Computed mean nearest-neighbour distance, density and Young's modulus of crystals of four elements

Gathered in the table are 17 crystals of four elements, together with their mean nearest-neighbour distance, density and Young's modulus as calculated with SevenNet using SevenNet-0.

```
crystal      structure  mean nearest-neighbour distance (Å)  density (g/cm³)  Young's modulus (GPa)
CsInPb2F6           R3                                 2.50              5.6                  15.66
KSrFe4As4         C2/m                                 2.52              5.6                  67.26
Co3W3Si2Ge       P-62m                                 2.39             12.1                 132.31
TiCo3Rh3W        P-4m2                                 2.61             11.3                 135.05
La2VCuS6         Fm-3m                                 2.49              4.9                  55.93
InNiCuPd          Pmmm                                 2.66              9.8                  87.73
Na2TaNbO6         Amm2                                 1.98              4.0                  40.60
NaCoCuS2          P3m1                                 2.39              4.2                  54.16
Li2TaSbO6          R-3                                 2.00              6.3                 221.22
YScNb2O8            P2                                 1.98              4.9                 108.96
Ti4SN4O             Cm                                 1.93              2.9                  50.49
Sc2RuBiO6           R3                                 2.10              6.5                 103.36
Al6CoNi3Rh2       Pmm2                                 2.52              6.6                  96.09
Li2Ga2TeS3          C2                                 2.39              3.5                  38.81
Hf4Ni4Si3Pb      P-43m                                 2.52             10.0                 114.93
TaVBi2O8         I-4m2                                 1.91              6.9                  87.47
BaSrPbF6          P3m1                                 2.56              5.5                  69.15
```

In most of these crystals a higher density is matched by a higher Young's modulus, although this holds as a tendency rather than a rule. A counterexample is provided by CsInPb2F6, whose density is higher than that of NaCoCuS2 (5.6 g/cm³ against 4.2 g/cm³) while its Young's modulus is lower (15.66 GPa against 54.16 GPa). The Young's modulus spans the range from 15.66 GPa for CsInPb2F6 to 221.22 GPa for Li2TaSbO6. The 4 crystals that contain sulfur have a mean Young's modulus of 49.85 GPa, compared with 98.45 GPa for the remainder.